The following table summarises calculated effective electron mass and band gap for 9 crystals that contain sulfur, obtained with PBE in CP2K 2026.2. Structural relaxation had been carried out with PBEsol before the properties were calculated.

| crystal | electron mass (mₑ) | band gap (eV) |
|---|---|---|
| Sr3Sc2S6 (I4/mmm) | 0.994 | 1.170 |
| ZnCd3S4 (Pm) | 0.136 | 1.242 |
| Ba3MgS4 (Pm-3m) | 0.177 | 0.712 |
| MgGa2Se2S2 (C2) | 0.212 | 2.236 |
| MgSc2S4 (spinel) | 0.502 | 1.472 |
| Cs2S3 (Cmc2_1) | 0.658 | 1.356 |
| ZrP2S6 (Fdd2) | 1.623 | 2.026 |
| CsInS3 (P2_1/c) | 0.608 | 2.054 |
| Zn5SnS6 (P3m1) | 0.774 | 0.310 |

The effective electron mass and the band gap do not appear to be related in any consistent way for these crystals. At 1.623 mₑ, the effective electron mass of ZrP2S6 is largest among these crystals, and at 0.136 mₑ, that of ZnCd3S4 is smallest. For the 3 crystals that contain magnesium, the effective electron mass averages 0.297 mₑ. The remaining entries average 0.799 mₑ.